### Fermi velocity and formation energy of crystals that contain carbon

Table 1 lists the Fermi velocity and formation energy of 9 crystals that contain carbon, calculated at the r2SCAN level with GPAW 26.7.0. The mean atomic mass is not a calculated quantity but follows directly from the chemical formula.

| crystal | mean atomic mass (u) | mean Fermi velocity (×10⁵ m/s) | formation energy (eV/atom) |
|---|---|---|---|
| MoC (rock salt) | 54.0 | 6.018 | 0.106 |
| MoC (WC type) | 54.0 | 5.885 | -0.211 |
| WC (zinc blende) | 97.9 | 4.476 | 0.421 |
| TiVC2 (R-3m) | 30.7 | 4.255 | -0.805 |
| TaSiC2 (R3m) | 58.3 | 3.775 | -0.009 |
| NbMoCN (P3m1) | 53.7 | 3.575 | -0.625 |
| NbVCN (P3m1) | 42.5 | 3.533 | -0.844 |
| ZrMoCN (P3m1) | 53.3 | 2.955 | -0.527 |
| TiTaC (P3m1) | 80.3 | 2.877 | -0.714 |

Crystals with a higher mean atomic mass tend to have a higher formation energy as well. Exceptions do occur. TiTaC has a higher mean atomic mass than MoC (rock salt) (80.3 u against 54.0 u), yet its formation energy is lower (-0.714 eV/atom against 0.106 eV/atom). Separating the 3 crystals that contain nitrogen from the rest gives mean formation energies of -0.665 eV/atom and -0.202 eV/atom, respectively. Similar mean atomic masses do not guarantee similar formation energies: MoC (rock salt) and ZrMoCN have mean atomic masses of 54.0 u and 53.3 u but formation energies of 0.106 eV/atom and -0.527 eV/atom. At 0.421 eV/atom, the formation energy of WC is the highest in the table. That of NbVCN, -0.844 eV/atom, is the lowest.